In the table that follows, 9 crystals that contain sulfur are listed together with their volume per atom, formation energy and density of states near the Fermi level, as calculated with PBE+D3(BJ) in VASP. The mean atomic mass given in the table is not a result of the calculations but follows directly from the formula.

```
crystal	volume per atom (Å³)	mean atomic mass (u)	formation energy (eV/atom)	DOS within 0.2 eV of the Fermi level (states/eV per atom)
HfSnTe2S2 (P3m1)	26.3	102.8	-0.729	0.276
HfWSeS3 (P3m1)	19.8	89.6	-1.027	0.148
HfW2S6 (P3m1)	18.4	82.1	-1.057	0.116
GaCuTeS (Pm)	23.7	73.2	-0.137	0.483
NbSnSe2S2 (P2/m)	22.6	72.3	-0.645	0.461
ZrV2Se5S (P3m1)	20.2	68.9	-0.911	0.434
NbWMoS6 (P1)	17.5	62.8	-1.044	0.360
ZrMo2S6 (Cm)	18.3	52.8	-1.078	0.605
Nb2CS2 (R-3m)	15.2	52.4	-1.011	0.293
```

A tendency is seen for the volume per atom to increase with the formation energy: crystals with a higher formation energy mostly show a larger volume per atom. An exception is provided by Nb2CS2 and HfW2S6. The formation energy is higher for Nb2CS2, at -1.011 eV/atom compared with -1.057 eV/atom, yet the volume per atom of Nb2CS2 is smaller, at 15.2 Å³ compared with 18.4 Å³.

Of all entries, the formation energy of GaCuTeS is the highest, with -0.137 eV/atom. The formation energy of ZrMo2S6 is the lowest, with -1.078 eV/atom. A nearly equal formation energy is found for HfWSeS3 (-1.027 eV/atom) and Nb2CS2 (-1.011 eV/atom), whereas the volume per atom is 19.8 Å³ for the former and 15.2 Å³ for the latter. The mean formation energy is -1.043 eV/atom among the 3 crystals that contain tungsten and -0.752 eV/atom among the remaining ones.